For 12 crystals that contain oxygen, we calculated the band gaps with RPBE in VASP, and the results are collected in the table below. Each structure had been relaxed with PBE before the present calculations. Mean atomic masses were taken from the formulas and are not results of the calculations.

```
crystal	structure	mean atomic mass (u)	band gap (eV)
LaCuSO	P4/nmm	63	1.72
SrTi2PbO6	P4/mmm	49	1.87
Cd4SiGeO8	I-4	48	1.53
TiRuO4	Cmmm	35	0.00
SrCaRu2O6	I-42m	43	0.00
Ba2TaBiO6	P4/mmm	76	0.00
ZrSnO4	I4_1/a	46	3.13
SnO2	P4_2/nmc	50	0.81
HfSiO4	Pmma	45	4.32
Na2ReMoO6	R-3	42	0.00
Zn4SiGeO8	I-4	35	2.35
Zr2CO	R-3m	53	0.00
```

The mean atomic mass and the band gap do not appear to be related in any systematic way here. Separating the 3 crystals that contain silicon from the rest gives mean band gaps of 2.73 eV and 0.84 eV, respectively.